### Results for point defects in crystals that contain oxygen: distance to the site's neighbours and change in volume per atom

We calculated distance to the site's neighbours and change in volume per atom for 11 point defects in crystals that contain oxygen with AM05 in SIESTA 5.4.2, and the results are collected in the table below.

| crystal | crystal structure | defect | mean distance to neighbours (Å) | change in volume (%) |
|---|---|---|---|---|
| BaSnO3 | cubic perovskite | Sr-doped, cell of 40 atoms | 2.9017 | -0.59 |
| Na3CuO2 | Ibam | Cd-doped, cell of 24 atoms | 2.3709 | 1.92 |
| BaBiO3 | C2/m | 8.33% N | 2.1914 | -0.77 |
| Rb2Sn2O3 | R-3m | 12.5% Bi | 2.1897 | -0.27 |
| SiO2 | I-4m2 | 20% Bi | 2.1544 | 7.54 |
| CdO | rock salt | 6.25% Cr | 2.0506 | -1.00 |
| Cu2O | Pn-3m | F-doped, cell of 24 atoms | 1.9887 | 2.89 |
| WO3 | P4/ncc | Nb-doped, cell of 32 atoms | 1.9848 | 3.92 |
| TiNbO4 | Imm2 | 6.25% N | 1.9539 | -0.33 |
| SiGeO4 | Cmmm | 12.5% Ga, −2.25% biaxial strain in the (001) plane | 1.9180 | 0.19 |
| RuO2 | rutile | 12.5% Co | 1.9162 | -2.03 |

For distance to the site's neighbours, the range runs from 1.9162 Å for RuO2 with 12.5% Co up to 2.9017 Å for Sr-doped BaSnO3. Knowing the distance to the site's neighbours of a crystal here tells you little about its change in volume per atom. Look at BaBiO3 with 8.33% N and SiO2 with 20% Bi: with distance to the site's neighbours at 2.1914 Å and 2.1544 Å they are close, yet the change in volume per atom is -0.77 % for one and 7.54 % for the other.